Young's modulus, density and transverse speed of sound of crystals that contain calcium

The following table gives calculated values of Young's modulus, density and transverse speed of sound for 16 crystals that contain calcium. All calculations used PET-MAD-S 1.6+D3(BJ) and were run in UPET.

| crystal | Young's modulus (GPa) | density (g/cm³) | transverse speed of sound (km/s) |
|---|---|---|---|
| CaPbF4 (R-3m) | 80 | 5.8 | 2.3 |
| CaAlBiO (P6_3mc) | 84 | 5.5 | 2.5 |
| Ca2AgSb (Heusler) | 61 | 4.9 | 2.2 |
| CaNb2O6 (C2/m) | 125 | 4.4 | 3.3 |
| Cs5Ca2As3 (I4/mmm) | 33 | 4.2 | 1.8 |
| SrCa2SbN (P4/mmm) | 114 | 4.2 | 3.4 |
| BaCaNCl (R3m) | 75 | 4.2 | 2.7 |
| CaAlSbO (P6_3mc) | 93 | 4.1 | 3.0 |
| BaSrCa2N2Cl2 (R3m) | 89 | 3.9 | 3.1 |
| CaSe (rock salt) | 87 | 3.8 | 3.0 |
| SrCa2AsN (P4/mmm) | 117 | 3.8 | 3.6 |
| CaAlAsO (P6_3mc) | 119 | 3.6 | 3.6 |
| Ca4Se3S (Pm-3m) | 90 | 3.6 | 3.2 |
| RbCaF3 (cubic perovskite) | 71 | 3.5 | 2.8 |
| Ba3CaH8 (Pm-3m) | 62 | 3.5 | 2.8 |
| CaS (rock salt) | 104 | 2.6 | 4.0 |

Of all entries, CaS has the highest transverse speed of sound (4.0 km/s) and Cs5Ca2As3 the lowest (1.8 km/s). As a rule, though not without exception, a crystal with a higher transverse speed of sound also has a higher Young's modulus. An exception: CaS has a higher transverse speed of sound than CaNb2O6 (4.0 km/s and 3.3 km/s), but the Young's modulus of CaS, 104 GPa, is lower than that of CaNb2O6, 125 GPa. The tendency fails for Ba3CaH8 and CaPbF4 too. Although the transverse speed of sound of Ba3CaH8, 2.8 km/s, is higher than that of CaPbF4, 2.3 km/s, the Young's modulus of Ba3CaH8, 62 GPa, is lower than that of CaPbF4, 80 GPa. Of the crystals in the table, 3 contain strontium. Their mean transverse speed of sound is 3.4 km/s, against 2.9 km/s for the others. Consider CaAlAsO 3.6 km/s, CaAlSbO 3.0 km/s, CaAlBiO 2.5 km/s. Only one element is exchanged, each time for the next one down the group, and the transverse speed of sound falls every time.